Using PBEsol as implemented in the unnamed code, the work function and mean nearest-neighbour distance of 7 films with (110) faces that contain tin were calculated. The results are shown below.

\begin{tabular}{lrrrr}
\hline
crystal & crystal structure & film & work function (eV) & mean nearest-neighbour distance (Å) \\
\hline
ThPdSn(110) & half-Heusler & 11.9 Å & 3.5 & 2.807 \\
NiSn(110) & Pnma & 9.6 Å & 4.5 & 2.506 \\
CoRu2Sn(110) & Heusler & 4.3 Å & 4.7 & 2.484 \\
Al2Ni3Sn(110) & – & 12 Å, Sn at the surface & 4.3 & 2.463 \\
PtSn4(110) & Ccce & 8.4 Å & 4.2 & 2.690 \\
Cu3Au2Sn10(110) & – & 8 Å, Au at the surface & 4.2 & 2.567 \\
Ti2Ni2GeSn(110) & – & 8 Å, Sn at the surface & 4.6 & 2.401 \\
\hline
\end{tabular}

The mean nearest-neighbour distance ranges from 2.401 Å for Ti2Ni2GeSn(110) to 2.807 Å for ThPdSn(110). Where the mean nearest-neighbour distance is larger, the work function is mostly smaller. For NiSn(110) (mean nearest-neighbour distance 2.506 Å, work function 4.5 eV) and Al2Ni3Sn(110) (mean nearest-neighbour distance 2.463 Å, work function 4.3 eV), the tendency fails: the larger mean nearest-neighbour distance belongs to NiSn(110), yet its work function is larger.